## Computed values for germanium vacancies: maximum shift of a host atom and outward shift of the neighbours

The table summarizes r2SCAN results from VASP for the maximum shift of a host atom and outward shift of the neighbours of 9 germanium vacancies.

\begin{tabular}{lrrrr}
\hline
crystal & crystal structure & defect & max. shift of a host atom (Å) & mean outward shift of neighbours (Å) \\
\hline
SiGe5N8 & I-4 & Ge vacancy (site 2 of 2), cell of 27 atoms & 0.1 & 0.0 \\
Pt4SiGe & Cmmm & Ge vacancy, cell of 23 atoms & 0.1 & -0.1 \\
SiGe3 & P3m1 & Ge vacancy (site 6 of 6), cell of 31 atoms & 0.2 & -0.1 \\
Si5Ge7 & P3m1 & Ge vacancy (site 4 of 7), cell of 47 atoms & 0.2 & -0.2 \\
Si3Ge5 & Pmm2 & Ge vacancy (next to 1 Ge and 3 Si), cell of 31 atoms & 0.3 & -0.2 \\
In2GeTe4 & – & Ge vacancy, sheet, cell of 27 atoms & 0.3 & 0.0 \\
Si4GeC & P3m1 & Ge vacancy, cell of 23 atoms & 0.4 & 0.2 \\
SiGe2C & R3m & Ge vacancy (4-fold site), cell of 27 atoms & 0.4 & -0.4 \\
Si5Ge7N16 & P1 & Ge vacancy (site 6 of 7), cell of 27 atoms & 0.8 & 0.3 \\
\hline
\end{tabular}

We find no consistent pattern linking the maximum shift of a host atom to the outward shift of the neighbours in this table. Among these crystals, the Ge vacancy in Si5Ge7N16 has the largest outward shift of the neighbours at 0.3 Å, while the Ge vacancy in SiGe2C has the smallest at -0.4 Å.